Crystals of space group Pmmm that contain oxygen compared by lattice parameter a and density

Using UPET with PET-MAD-S 1.6, we calculated the lattice parameter a and density of 9 crystals of space group Pmmm that contain oxygen. Here are the numbers. The mean atomic mass needs no calculation of this kind, since the formula fixes it.

| crystal | a (Å) | mean atomic mass (u) | density (g/cm³) |
|---|---|---|---|
| BaCaZrHfO6 | 4.13 | 54.31 | 6.4 |
| MoSnO4F2 | 3.80 | 39.58 | 4.3 |
| W3MoO12 | 3.79 | 52.47 | 6.4 |
| Sr2InCu3O7 | 3.67 | 45.59 | 6.2 |
| Zr3HfO8 | 3.59 | 48.35 | 7.4 |
| HfTa3O8 | 3.07 | 70.78 | 9.9 |
| Mg3ZnO4 | 2.99 | 25.29 | 4.5 |
| Si2GeSnO8 | 2.86 | 31.29 | 5.6 |
| Si3GeO8 | 2.72 | 23.74 | 4.8 |

As a rule of thumb for this table, the higher the density, the higher the mean atomic mass, although the trend is not strict. One exception is Si3GeO8 compared with MoSnO4F2: Si3GeO8 has the higher density of the two (4.8 g/cm³ against 4.3 g/cm³), yet its mean atomic mass is lower (23.74 u against 39.58 u). A volume per atom of 15.1 Å³, against 8.2 Å³ for Si3GeO8, is what makes MoSnO4F2 the less dense crystal, despite its heavier atoms. The highest density in the table belongs to HfTa3O8 (9.9 g/cm³), and the lowest to MoSnO4F2 (4.3 g/cm³). Whether all of these crystals can be made is not something these calculations show, and a few exist only on paper.